**Table of band gap and volume per atom for crystals that contain calcium**

Each of the 15 crystals that contain calcium in the table has its band gap and volume per atom from a calculation with PBE, run in Quantum ESPRESSO.

```
crystal     structure  band gap (eV)  volume per atom (Å³)
K5Ca2Bi3       I4/mmm           0.00                42.199
Ca2Bi          I4/mmm           0.00                33.502
CaLi        CsCl type           0.00                31.342
CaTl3      Cu3Au type           0.00                29.072
Ca6Sb2AsN       Fm-3m           0.63                27.462
CaFeCoAs2       I-4m2           0.00                16.862
CaCo2Ge2       I4/mmm           0.00                16.276
CaZn2Cu3         Cmmm           0.00                16.110
CaC2           I4/mmm           1.35                16.094
BaCaZr2O6        Amm2           3.39                14.757
CaPt6PbO8        Pm-3           0.00                12.852
CaPt3O4         Pm-3n           0.00                12.546
SrCaTi2O6        Cmcm           2.07                11.829
Ca2MgMoO6        I4/m           2.39                11.821
CaMgSi2O6        C2/c           5.00                11.414
```

As a rule, though not without exceptions, a larger band gap goes with a smaller volume per atom in this table. Compare Ca6Sb2AsN with CaPt6PbO8: a larger band gap for Ca6Sb2AsN (0.63 eV against 0.00 eV) comes with a larger volume per atom (27.462 Å³ against 12.852 Å³). The volume per atom ranges from 11.414 Å³ for CaMgSi2O6 to 42.199 Å³ for K5Ca2Bi3. PBE usually gives volumes slightly larger than measured, and so densities slightly too low.